The numbers in this table are calculated, not measured: outward shift of the neighbours and maximum shift of a host atom for 13 point defects in crystals that contain tellurium, from PET-MAD-S 1.6 runs in UPET.

```json
[
  {"crystal": "SiTe2", "crystal structure": "–", "defect": "Te vacancy, sheet, cell of 35 atoms", "mean outward shift of neighbours (Å)": 0.31, "max. shift of a host atom (Å)": 0.3},
  {"crystal": "GeSb2Te4", "crystal structure": "–", "defect": "Te vacancy (next to 3 Ge), sheet, cell of 27 atoms", "mean outward shift of neighbours (Å)": 0.22, "max. shift of a host atom (Å)": 0.5},
  {"crystal": "CdPbTeSe", "crystal structure": "R3m", "defect": "Te-on-Se antisite, −0.5% biaxial strain in the (0001) plane, cell of 28 atoms", "mean outward shift of neighbours (Å)": 0.11, "max. shift of a host atom (Å)": 0.1},
  {"crystal": "Bi3SbTe5Se", "crystal structure": "–", "defect": "Se-on-Bi antisite (site 1 of 3), sheet, cell of 20 atoms", "mean outward shift of neighbours (Å)": 0.07, "max. shift of a host atom (Å)": 0.9},
  {"crystal": "CdSnTe2", "crystal structure": "R-3m", "defect": "Cd vacancy, cell of 27 atoms", "mean outward shift of neighbours (Å)": 0.05, "max. shift of a host atom (Å)": 0.1},
  {"crystal": "PdPtTe4", "crystal structure": "P2_1/c", "defect": "Pd-on-Pt antisite, cell of 24 atoms", "mean outward shift of neighbours (Å)": 0.02, "max. shift of a host atom (Å)": 0.0},
  {"crystal": "RhTe", "crystal structure": "NiAs type", "defect": "Rh vacancy, cell of 31 atoms", "mean outward shift of neighbours (Å)": -0.01, "max. shift of a host atom (Å)": 0.2},
  {"crystal": "BiSbTe2Se", "crystal structure": "–", "defect": "Se vacancy (next to 1 Bi and 2 Sb), sheet, cell of 19 atoms", "mean outward shift of neighbours (Å)": -0.04, "max. shift of a host atom (Å)": 0.2},
  {"crystal": "TlAgTe", "crystal structure": "Pnma", "defect": "Tl vacancy, cell of 23 atoms", "mean outward shift of neighbours (Å)": -0.04, "max. shift of a host atom (Å)": 0.2},
  {"crystal": "KNaLi2Te2", "crystal structure": "Pmma", "defect": "K vacancy, cell of 23 atoms", "mean outward shift of neighbours (Å)": -0.05, "max. shift of a host atom (Å)": 0.2},
  {"crystal": "BiSb3Te2Se4", "crystal structure": "–", "defect": "Se vacancy (site 1 of 4), sheet, cell of 19 atoms", "mean outward shift of neighbours (Å)": -0.07, "max. shift of a host atom (Å)": 0.2},
  {"crystal": "Bi3SbTe3Se3", "crystal structure": "–", "defect": "Se vacancy (next to 3 Bi), sheet, cell of 19 atoms", "mean outward shift of neighbours (Å)": -0.11, "max. shift of a host atom (Å)": 0.5},
  {"crystal": "Zn2Hg2Te3S", "crystal structure": "Pm", "defect": "S-on-Te antisite (site 2 of 3), cell of 32 atoms", "mean outward shift of neighbours (Å)": -0.22, "max. shift of a host atom (Å)": 0.2}
]
```

The outward shift of the neighbours runs from -0.22 Å for the S-on-Te antisite in Zn2Hg2Te3S up to 0.31 Å for the Te vacancy in SiTe2. There is no obvious pattern linking maximum shift of a host atom to outward shift of the neighbours among these crystals.